Each row gives one of 10 films that contain tellurium. The columns hold the minimum direct gap, electron affinity and mean nearest-neighbour distance, as calculated with PBEsol in VASP 6.6.1.

| crystal | crystal structure | film | minimum direct gap (eV) | electron affinity (eV) | mean nearest-neighbour distance (Å) |
|---|---|---|---|---|---|
| CdPb3Te4(100) | C2/m | 21.9 Å | 0.7 | 3.60 | 3.047 |
| Mg3Te2S(11-20) | P3m1 | 6.5 Å | 2.4 | 3.31 | 2.568 |
| Ag2Te(010) | P2_1/c | 4.4 Å | 0.3 | 3.99 | 2.705 |
| MgTe(11-20) | wurtzite | 20.5 Å | 2.5 | 3.38 | 2.764 |
| PbTe(100) | NiAs type | 4.5 Å | 1.0 | 3.82 | 3.018 |
| NaInTe2(101) | I4/mcm | 8.1 Å | 1.2 | 3.88 | 2.874 |
| KAlTe2(101) | I4/mcm | 5.3 Å | 2.4 | 2.31 | 2.867 |
| Te8Se(100) | C2 | 7.4 Å | 0.9 | 4.09 | 2.762 |
| ZnCdTeSe(11-20) | P3m1 | 6.4 Å | 1.8 | 3.75 | 2.517 |
| LiScTe4(001) | P2_1/c | 10.4 Å | 0.6 | 4.47 | 2.794 |

The largest electron affinity here is 4.47 eV, for LiScTe4(001). The smallest is 2.31 eV, for KAlTe2(101). Crystals with a larger minimum direct gap mostly have a smaller electron affinity. The tendency has exceptions. NaInTe2(101) and CdPb3Te4(100) do not fit the tendency. The minimum direct gap is 1.2 eV for NaInTe2(101) and 0.7 eV for CdPb3Te4(100). The electron affinity is 3.88 eV for NaInTe2(101) and 3.60 eV for CdPb3Te4(100), so the electron affinity of NaInTe2(101) is larger.